Calculated mean nearest-neighbour distance and in-plane Young's modulus, single layers that contain selenium

Calculated values of mean nearest-neighbour distance and in-plane Young's modulus for 16 single layers that contain selenium are given below. All runs used PBE in the unnamed code.

\begin{tabular}{lrr}
\hline
crystal & mean nearest-neighbour distance (Å) & in-plane Young's modulus (N/m) \\
\hline
WTeSe & 2.619 & 100.52 \\
TaSeS & 2.524 & 95.27 \\
ScSnBiSe4 & 2.840 & 80.75 \\
Al4Ga2Se3S3 & 2.391 & 70.90 \\
NbFeSe4 & 2.454 & 70.81 \\
GaSe & 2.482 & 66.05 \\
Sn2SeS3 & 2.625 & 62.42 \\
Bi4Te3Se2S & 2.994 & 58.76 \\
WSn3SeS7 & 2.499 & 56.56 \\
BiSbTe2Se & 2.994 & 56.41 \\
BiAsTe2Se & 2.838 & 55.28 \\
Ga3InTe2SeS & 2.534 & 53.62 \\
GaInSe2 & 2.592 & 53.45 \\
MnPSe3 & 2.322 & 47.79 \\
In4Te2SeS & 2.688 & 42.54 \\
Pb2SeS & 2.761 & 33.66 \\
\hline
\end{tabular}

The in-plane Young's modulus was highest for WTeSe (100.52 N/m) and lowest for Pb2SeS (33.66 N/m). No clear relation between the in-plane Young's modulus and the mean nearest-neighbour distance was seen in this table. The mean in-plane Young's modulus was 49.87 N/m among the 3 crystals that contain indium and 65.78 N/m among the rest.